The table below lists maximum shift of a host atom, outward shift of the neighbours, defect formation energy and maximum gap near the Fermi level for 11 point defects in crystals that contain aluminium, all calculated with PBE in VASP.

| crystal | crystal structure | defect | max. shift of a host atom (Å) | mean outward shift of neighbours (Å) | defect formation energy (eV) | max. gap near the Fermi level (eV) |
|---|---|---|---|---|---|---|
| Al5InN6 | Cm | Al vacancy (site 5 of 5), cell of 35 atoms | 0.307 | 0.28 | 8.807 | 1.85 |
| RbHf2AlS5O | Amm2 | S vacancy (next to 1 Al), cell of 29 atoms | 0.269 | -0.27 | 3.067 | 1.02 |
| AlSb | zinc blende | Sb-on-Al antisite, cell of 32 atoms | 0.267 | 0.27 | 1.325 | 0.43 |
| Al3InN4 | Pm-3m | Al vacancy, cell of 31 atoms | 0.210 | 0.19 | 4.835 | 2.31 |
| Y3Sc2AlN6 | P3m1 | N vacancy (site 1 of 6), cell of 35 atoms | 0.204 | 0.13 | 2.473 | 0.47 |
| AlGaIn2N4 | P3m1 | N vacancy (next to 3 Al and 1 Ga), cell of 31 atoms | 0.175 | 0.07 | 3.858 | 0.91 |
| AlGaO3 | Cm | O vacancy (site 2 of 6), cell of 29 atoms | 0.146 | -0.03 | 6.274 | 2.05 |
| Al3As2P | I-4m2 | As-on-Al antisite (next to 4 As), cell of 30 atoms | 0.141 | 0.14 | 2.279 | 0.83 |
| AlNi2SbO6 | R3 | Ni vacancy (site 1 of 2), cell of 39 atoms | 0.137 | 0.11 | 1.183 | 0.74 |
| Al6GaBN8 | P-42m | N vacancy (next to 3 Al and 1 Ga), cell of 31 atoms | 0.066 | -0.03 | 4.633 | 1.73 |
| Al5GaP6 | Cm | Ga-on-Al antisite (site 1 of 5), cell of 36 atoms | 0.011 | 0.01 | 0.439 | 1.81 |

The defect formation energy and the maximum gap near the Fermi level tend to go up together: where the defect formation energy is higher, the maximum gap near the Fermi level is mostly larger as well. The tendency does not hold for the N vacancy in Y3Sc2AlN6 compared with the Ga-on-Al antisite in Al5GaP6. Although the defect formation energy of the N vacancy in Y3Sc2AlN6 is higher, at 2.473 eV against 0.439 eV, its maximum gap near the Fermi level of 0.47 eV is smaller than the 1.81 eV of the Ga-on-Al antisite in Al5GaP6. Looking at the maximum gap near the Fermi level, the Al vacancy in Al3InN4 sits at the top with 2.31 eV, while the Sb-on-Al antisite in AlSb is at the bottom with 0.43 eV. Defect energies here are for neutral defects, with atoms taken from or given to the pure elements.